### Computed formation energy, density and volume per atom in crystals of space group R-3m that contain niobium

The table below lists the formation energy, density and volume per atom of 9 crystals of space group R-3m that contain niobium, all calculated with PET-OMAD-S in UPET 0.3.1.

```
crystal    formation energy (eV/atom)  density (g/cm³)  volume per atom (Å³)
ZrTaNb2N4                     −1.3629            9.899                 10.78
TiNb                           0.1671            6.734                 17.36
NbAuN2                        −0.4528           10.139                 13.02
NbCuN2                        −0.5277            6.286                 12.18
ZrNb                           0.2305            7.701                 19.85
HfNb                           0.2178           11.458                 19.67
ZrNbC2                        −0.8341            7.340                 11.77
HfNb3N4                       −1.3699            9.965                 10.69
NbAgN2                        −0.4444            7.219                 13.16
```

In terms of formation energy, the table spans from HfNb3N4, at −1.3699 eV/atom, up to ZrNb, at 0.2305 eV/atom. Without exception, the crystals fall in the same sequence whether arranged by formation energy or by volume per atom. Down the group, the series NbCuN2 −0.5277 eV/atom, NbAgN2 −0.4444 eV/atom, NbAuN2 −0.4528 eV/atom gives a formation energy that changes direction along the way.